For 7 crystals of four elements, we calculated the Poisson's ratio and bulk modulus with MACE-MPA-0, using MACE. The results are collected in the table.

```
crystal     structure  Poisson's ratio  bulk modulus (GPa)
Mg2CdHg3O6       C2/m            0.369                  87
Al4SbPN2           Pm            0.342                 109
TiNb2CN2         I4mm            0.289                 288
Sr2HfTaO6      P4/mmm            0.294                 164
LaScTa2O8          P2            0.359                 137
FeCoNi2B4          Cm            0.287                 241
Ga3InAsN3        Amm2            0.320                  91
```

With 0.369, the Poisson's ratio of Mg2CdHg3O6 is the highest in this table. The Poisson's ratio of FeCoNi2B4, 0.287, is the lowest. On the whole, the bulk modulus falls as the Poisson's ratio rises: where the Poisson's ratio is higher, the bulk modulus is mostly lower. Not every pair fits. Take LaScTa2O8 (Poisson's ratio 0.359, bulk modulus 137 GPa) and Ga3InAsN3 (Poisson's ratio 0.320, bulk modulus 91 GPa): LaScTa2O8 has the higher Poisson's ratio, yet its bulk modulus is higher. Averaged over the 3 crystals that contain oxygen, the Poisson's ratio comes to 0.341. The other crystals average 0.309.